Below are Fermi velocity, net spin moment per atom and degree of spin polarisation near the Fermi level for 11 crystals of two elements. They come from calculations with rSCAN, carried out in VASP. All structures had first been relaxed using PBEsol.

```
crystal  structure  mean Fermi velocity (×10⁵ m/s)  net moment per atom (μB)  degree of spin polarisation (%)
GdGa          Cmcm                            3.69                      3.79                              8.5
GdGa          R-3m                            5.87                      3.64                             17.0
MnFe3       P4/mmm                            3.17                      1.91                             30.9
Co3Ru         R-3m                            3.68                      1.54                             30.6
CoRh          R-3m                            4.16                      1.37                             62.0
CoNi3       P4/mmm                            3.05                      0.97                             69.6
Mn3Ga       I4/mmm                            3.52                      0.47                             59.5
CoCu3         Pmm2                            4.50                      0.46                             41.7
CoCu3         Cmmm                            4.52                      0.45                             45.4
Mn3Sn       I4/mmm                            3.42                      0.28                             57.1
CoRu3         Pmm2                            4.12                      0.22                              1.9
```

The largest net spin moment per atom in the table belongs to GdGa (Cmcm) (3.79 μB), the smallest to CoRu3 (0.22 μB). Across these crystals, the degree of spin polarisation near the Fermi level does not follow the net spin moment per atom in any obvious way. The mean net spin moment per atom is 2.63 μB for the 3 crystals that contain gallium and 0.90 μB for the rest.